# Calculated change in volume per atom and maximum atomic spin moment across point defects in crystals that contain titanium

Using r2SCAN in the unnamed plane-wave code, we calculated the change in volume per atom and maximum atomic spin moment of 6 point defects in crystals that contain titanium, and the results are listed below.

```json
[
  {"crystal": "TiNiO3", "crystal structure": "R-3", "defect": "25% Fe", "change in volume (%)": 0.8, "max. spin moment of an atom (μB)": 3.48},
  {"crystal": "SrTiO3", "crystal structure": "I4/mcm", "defect": "Ru-doped, cell of 40 atoms", "change in volume (%)": 0.2, "max. spin moment of an atom (μB)": 1.25},
  {"crystal": "TiNbO4", "crystal structure": "I-4m2", "defect": "Zr-doped, cell of 30 atoms", "change in volume (%)": 2.6, "max. spin moment of an atom (μB)": 0.49},
  {"crystal": "TiZnO3", "crystal structure": "R3c", "defect": "P-doped, cell of 40 atoms", "change in volume (%)": 4.3, "max. spin moment of an atom (μB)": 0.38},
  {"crystal": "Ti3Pb2O8", "crystal structure": "C2/m", "defect": "Sb-doped, cell of 26 atoms", "change in volume (%)": 0.9, "max. spin moment of an atom (μB)": 0.32},
  {"crystal": "TiO2", "crystal structure": "Pnma", "defect": "In-doped, cell of 24 atoms", "change in volume (%)": 4.5, "max. spin moment of an atom (μB)": 0.15}
]
```

At the top end of the change in volume per atom range sits In-doped TiO2 with 4.5 %, and at the bottom end sits Ru-doped SrTiO3 with 0.2 %. On the whole, maximum atomic spin moment and change in volume per atom pull in opposite directions here: where the maximum atomic spin moment is larger, the change in volume per atom is usually smaller. Counterexample: TiNiO3 with 25% Fe, maximum atomic spin moment 3.48 μB, change in volume per atom 0.8 %, against Ru-doped SrTiO3, maximum atomic spin moment 1.25 μB, change in volume per atom 0.2 %. The maximum atomic spin moment is larger for TiNiO3 with 25% Fe, the change in volume per atom larger.